Using UPET at the PET-OMat-S level, the longitudinal speed of sound and minimum optical phonon frequency were computed for 7 crystals that contain cobalt, and the table below reports them.

```
crystal,longitudinal speed of sound (km/s),min. optical phonon at Γ (cm⁻¹)
Fe2CoNiB4 (Pm),7.85,191
Al2CoNi (Heusler),6.43,190
MnFe4Co3 (Pm),5.75,159
FeCo2Ni (P4mm),5.58,135
Fe5Co3Pd2 (P4/mmm),5.42,65
Ta4Co7Ni (C2/m),5.30,-29
Fe3Co2Pt3 (P-4m2),4.13,80
```

As a broad tendency, the crystals with a higher longitudinal speed of sound are also the ones with a higher minimum optical phonon frequency, though not in every case. A counterexample appears with Fe5Co3Pd2 and Fe3Co2Pt3: with 5.42 km/s against 4.13 km/s, Fe5Co3Pd2 has the higher longitudinal speed of sound, and still its minimum optical phonon frequency is lower, at 65 cm⁻¹ compared with 80 cm⁻¹. Frequencies in the table that carry a negative sign are imaginary frequencies, and their presence shows that this form of the structure is not stable.